Using the unnamed code with PBEsol, we computed the elastic constant C12 and electronic permittivity of 6 crystals of three elements, and the table reports the results.

| crystal | C12 (GPa) | electronic relative permittivity |
|---|---|---|
| ScGa5N6 (R3) | 136 | 6.14 |
| Rb2SnCl6 (Fm-3m) | 9 | 2.96 |
| ThRb2F6 (P-62m) | 35 | 2.42 |
| Al5GaN6 (P31m) | 135 | 4.76 |
| TiZnN2 (P3m1) | 216 | 12.26 |
| KInS2 (I4/mcm) | 11 | 5.15 |

Among these crystals, TiZnN2 has the highest elastic constant C12, 216 GPa, and Rb2SnCl6 the lowest, 9 GPa. In general, the electronic permittivity is higher where the elastic constant C12 is higher, with some exceptions. An example that departs from the trend is ThRb2F6. Its elastic constant C12 of 35 GPa lies above the 9 GPa of Rb2SnCl6, yet its electronic permittivity is lower: 2.42 against 2.96. Taking only the 3 crystals that contain nitrogen, the mean elastic constant C12 comes to 162 GPa. Over all other entries it is 18 GPa.